We run PBEsol calculations in Quantum ESPRESSO 7.5 on 9 crystals of space group I4_1md and collect their band gap and effective hole mass in the table below. Unlike the other columns, the mean atomic mass follows from the formula rather than from the calculations.

| crystal | band gap (eV) | mean atomic mass (u) | hole mass (mₑ) |
|---|---|---|---|
| TaN | 0.55 | 97.48 | 0.17 |
| Ba2S3 | 1.45 | 74.17 | 1.14 |
| GeSnO4 | 1.07 | 42.56 | 1.37 |
| TaRhO4 | 0.97 | 57.98 | 1.37 |
| SnSiO4 | 2.37 | 35.13 | 1.38 |
| TiSiO4 | 1.56 | 23.32 | 1.55 |
| HfSiO4 | 3.34 | 45.10 | 1.71 |
| HfGeO4 | 1.97 | 52.52 | 1.72 |
| ZrTiO4 | 2.37 | 33.85 | 2.13 |

- If we scan the effective hole mass column, ZrTiO4 comes out on top and TaN ends up at the bottom.
- When the band gap goes up, the effective hole mass mostly goes up with it.
- Compare Ba2S3 with TaRhO4. With 1.45 eV against 0.97 eV, Ba2S3 has the larger band gap, yet its effective hole mass of 1.14 mₑ comes out smaller than the 1.37 mₑ we find for TaRhO4.